This table summarises the lattice parameter a, formation energy and density of 8 crystals of space group P3m1. The values are not measured but were calculated with PBE+D3(BJ) in GPAW. The column of mean atomic mass is obtained from the formula of each crystal rather than from the calculations.

| crystal | a (Å) | formation energy (eV/atom) | mean atomic mass (u) | density (g/cm³) |
|---|---|---|---|---|
| ZrAsBr | 3.7633 | -1.017 | 82 | 5.39 |
| NbWSeS3 | 3.2496 | -0.971 | 75 | 6.73 |
| TiW3Se5S3 | 3.2642 | -0.795 | 91 | 7.90 |
| MgCdAsCl | 4.4018 | -0.556 | 62 | 3.71 |
| AlGa2InSe4 | 3.8218 | -0.553 | 75 | 4.83 |
| Ge4SeS7 | 3.4315 | -0.341 | 49 | 4.17 |
| Ga3SbAs2 | 4.1349 | -0.215 | 80 | 5.32 |
| In3SbP2 | 4.3050 | -0.109 | 88 | 5.15 |

- The lattice parameter a and the density move in opposite directions in most cases, though not in every pair of crystals.
- Ga3SbAs2 departs from this tendency. Its lattice parameter a is larger than that of Ge4SeS7 (4.1349 Å against 3.4315 Å), yet its density is higher (5.32 g/cm³ against 4.17 g/cm³).
- Separating out the 3 crystals that contain sulfur gives a mean lattice parameter a of 3.3151 Å for this group and 4.0854 Å for the others.
- MgCdAsCl stands at the upper end of the range, with a lattice parameter a of 4.4018 Å, and NbWSeS3 at the lower end, with 3.2496 Å.